**Results: band gaps of crystals that contain fluorine**

For 10 crystals that contain fluorine, we calculated the band gaps with HSE03 in VASP, and the results are collected below. For the structures, we used geometries relaxed with PBEsol. The mean atomic mass was worked out from the formula of each crystal, not from the calculations.

| crystal | band gap (eV) | mean atomic mass (u) |
|---|---|---|
| Li2MnF6 (P-31m) | 4.530 | 20 |
| Li2MnF6 (P-3m1) | 4.618 | 20 |
| NaMgF3 (Pnma) | 8.966 | 21 |
| KMgF3 (cubic perovskite) | 9.260 | 24 |
| ScOF (R-3m) | 6.004 | 27 |
| RbKMg2F6 (Fm-3m) | 9.271 | 29 |
| FeF2 (rutile) | 3.438 | 31 |
| FeAgF4 (Cmmm) | 1.973 | 40 |
| BaF2 (fluorite) | 8.538 | 58 |
| LuOF (R-3m) | 6.694 | 70 |

There is no clear trend linking the band gap to the mean atomic mass in this set. The 3 crystals that contain magnesium have a mean band gap of 9.166 eV, compared with 5.114 eV for the rest.